Here we look at 10 crystals that contain thallium. The table shows their bulk modulus and longitudinal speed of sound. We calculated these values with SevenNet-0, using SevenNet. Note the mean atomic mass in the table. It depends only on the formula and is not a calculation result.

\begin{tabular}{lrrrr}
\hline
crystal & structure & bulk modulus (GPa) & longitudinal speed of sound (km/s) & mean atomic mass (u) \\
\hline
KTiTlF6 & P3m1 & 24.39 & 2.801 & 45.04 \\
TiTl2F6 & P-3m1 & 24.79 & 2.375 & 63.40 \\
TlPbBr3 & Pnma & 14.22 & 1.825 & 130.26 \\
AlIn3Tl2Sb6 & C222 & 37.26 & 2.988 & 125.90 \\
TlBiF4 & P-42\_1m & 31.74 & 2.671 & 81.56 \\
ScTlS2 & P6\_3/mmc & 42.15 & 3.425 & 78.36 \\
Tl2Ag2AsCl & Pmn2\_1 & 24.17 & 2.087 & 122.48 \\
KTlSnF6 & P3m1 & 23.79 & 2.662 & 52.91 \\
CsTlPb2F6 & R3 & 28.32 & 2.539 & 86.57 \\
TlCu2BSe4 & I-4 & 59.04 & 3.475 & 82.27 \\
\hline
\end{tabular}

Let us start with the longitudinal speed of sound. TlCu2BSe4 has the highest longitudinal speed of sound in the table, at 3.475 km/s. TlPbBr3 has the lowest, at 1.825 km/s. A pattern appears when we sort by bulk modulus. As the bulk modulus becomes higher, the longitudinal speed of sound mostly becomes higher. Some crystals may break the pattern. Not every crystal follows this trend. Compare TiTl2F6 with KTlSnF6. TiTl2F6 has the higher bulk modulus of the two, 24.79 GPa against 23.79 GPa. Yet its longitudinal speed of sound is lower, 2.375 km/s against 2.662 km/s. KTiTlF6 and Tl2Ag2AsCl make an instructive pair. The bulk modulus is 24.39 GPa for KTiTlF6 and 24.17 GPa for Tl2Ag2AsCl. The longitudinal speed of sound, however, is 2.801 km/s for KTiTlF6 and 2.087 km/s for Tl2Ag2AsCl.